I ran HSE06@PBE calculations in GPAW 26.7.0 for 10 single layers that contain chlorine, and the table gives the resulting ionisation energy, electron affinity and minimum direct gap. Before these calculations, the structures were relaxed with a different method, PBE+D3(BJ).

| crystal | ionisation energy (eV) | electron affinity (eV) | minimum direct gap (eV) |
|---|---|---|---|
| Al2PCl | 6.39 | 5.1 | 2.5 |
| Cd2HgCl6 | 8.65 | 4.4 | 4.2 |
| Cd3HgBr3Cl5 | 8.19 | 4.3 | 3.9 |
| In2NCl | 6.08 | 4.3 | 1.8 |
| ZnCdCl4 | 8.81 | 3.4 | 5.4 |
| AlAgCl4 | 7.58 | 2.8 | 4.9 |
| Mg2Br3Cl | 8.12 | 2.0 | 6.1 |
| MgCl2 | 9.21 | 1.8 | 7.4 |
| CaCl2 | 9.23 | 1.7 | 7.7 |
| BeCl2 | 8.49 | 1.2 | 7.7 |

Crystals with a larger minimum direct gap tend to have a smaller electron affinity, although the trend is not strict. An exception is Cd2HgCl6: its minimum direct gap (4.2 eV) is larger than that of In2NCl (1.8 eV), yet its electron affinity (4.4 eV) is larger than that of In2NCl (4.3 eV).